In this exercise we work with 15 crystals that contain sulfur, whose band gap and density were computed at the PBE level in VASP.

| crystal | band gap (eV) | density (g/cm³) |
|---|---|---|
| Fe3Ru3S8 (R-3m) | 0.00 | 5.34 |
| Cd2Hg2SeS3 (Amm2) | 0.00 | 6.05 |
| InCuSeS (P3m1) | 0.00 | 5.03 |
| ZnSnSeS (P4/mmm) | 0.00 | 5.50 |
| MnCoSO (Cm) | 0.00 | 4.91 |
| Y4P3S (Pm-3m) | 0.00 | 4.47 |
| InBiSO2 (I4mm) | 0.16 | 7.47 |
| Cd4TeSe2S (Amm2) | 0.16 | 5.24 |
| CuBiS2 (I-42d) | 0.24 | 5.63 |
| Cd8SeS7 (P3m1) | 0.67 | 4.70 |
| TlReS4 (I4_1/amd) | 0.81 | 4.55 |
| Ag5PS4I2 (Amm2) | 1.13 | 5.26 |
| Cs2S3 (Cmc2_1) | 1.38 | 3.26 |
| SiSnS4 (I-4) | 2.25 | 2.85 |
| Hf4SN4O (Cm) | 3.03 | 6.57 |

Comparing density with band gap row by row, no consistent pattern appears.

Compared with measurement, band gaps from PBE are usually too small.